The table below lists the density of states near the Fermi level and defect formation energy of 11 nitrogen vacancies in crystals that contain nitrogen, all calculated with PBEsol in VASP.

| crystal | crystal structure | defect | DOS within 0.4 eV of the Fermi level (states/eV per atom) | defect formation energy (eV) |
|---|---|---|---|---|
| ZrHfCN | R3m | N vacancy, cell of 27 atoms | 0.2 | 3.294 |
| ZrHf5N6 | P2/m | N vacancy (site 4 of 4), cell of 23 atoms | 0.3 | 3.521 |
| Zr6CN5 | P2/m | N vacancy (site 3 of 3), cell of 23 atoms | 0.3 | 3.545 |
| TiNb7N8 | Pmm2 | N vacancy (site 3 of 4), cell of 31 atoms | 0.3 | 3.095 |
| TaNbCN | R3m | N vacancy, cell of 27 atoms | 0.3 | 1.555 |
| Zr2HfN3 | Cmcm | N vacancy (next to 2 Hf and 4 Zr), cell of 23 atoms | 0.3 | 3.569 |
| TiMo3CN3 | P3m1 | N vacancy (site 2 of 3), cell of 31 atoms | 0.4 | 3.229 |
| HfTi3N4 | Cmmm | N vacancy (next to 1 Hf and 5 Ti), cell of 31 atoms | 0.4 | 2.920 |
| WMo3N4 | P-6m2 | N vacancy (next to 6 Mo), cell of 31 atoms | 0.4 | 1.769 |
| TiTaWN3 | P3m1 | N vacancy (next to 3 Ti and 3 W), cell of 23 atoms | 0.4 | 3.986 |
| NbMo3CN3 | P3m1 | N vacancy (site 1 of 3), cell of 31 atoms | 0.4 | 2.374 |

Of all the entries, the N vacancy in TiTaWN3 has the highest defect formation energy, at 3.986 eV, and the N vacancy in TaNbCN has the lowest, at 1.555 eV. We see no clear connection between the defect formation energy and the density of states near the Fermi level in these crystals. For the 3 entries that contain niobium, the mean defect formation energy comes to 2.341 eV. For all other entries it is 3.229 eV. Defects are neutral throughout, and each energy is for atoms exchanged with the pure elements.